This table gives formation energy and maximum atomic spin moment for 12 crystals of four elements, all values calculated with PBEsol in SIESTA 5.4.2.

\begin{tabular}{lrr}
\hline
crystal & formation energy (eV/atom) & max. spin moment of an atom (μB) \\
\hline
CoNiCu4Ag2 (P4/nmm) & 0.25 & 1.51 \\
MnCo2NiPd12 (I4/mmm) & -0.01 & 3.96 \\
Sr2Mn2ZnBi3 (I4mm) & -0.12 & 3.62 \\
Fe3NiAsP (Pmn2\_1) & -0.32 & 1.73 \\
SrFePb2S6 (I-42m) & -0.33 & 3.24 \\
NbCrAs2Cl2 (P2/m) & -0.59 & 2.47 \\
MnFeBi2O6 (R3) & -1.45 & 3.51 \\
Mg2VFeO6 (P4/mmm) & -2.13 & 2.20 \\
Sr2VSbO6 (Fm-3m) & -2.44 & 1.72 \\
Lu2TiCoO6 (Fm-3m) & -2.65 & 0.77 \\
Ta2NbMnO8 (Imm2) & -2.73 & 4.21 \\
Ta2NbVO8 (Imm2) & -2.83 & 1.95 \\
\hline
\end{tabular}

Lu2TiCoO6 has the smallest maximum atomic spin moment (0.77 μB), and Ta2NbMnO8 the largest (4.21 μB). Across the table, formation energy does not follow maximum atomic spin moment in any evident way. For the 4 crystals that contain manganese, the mean maximum atomic spin moment is 3.83 μB, against 1.95 μB for the others.

Whether each of these crystals can be made is not shown by such calculations. Some of them exist only on paper.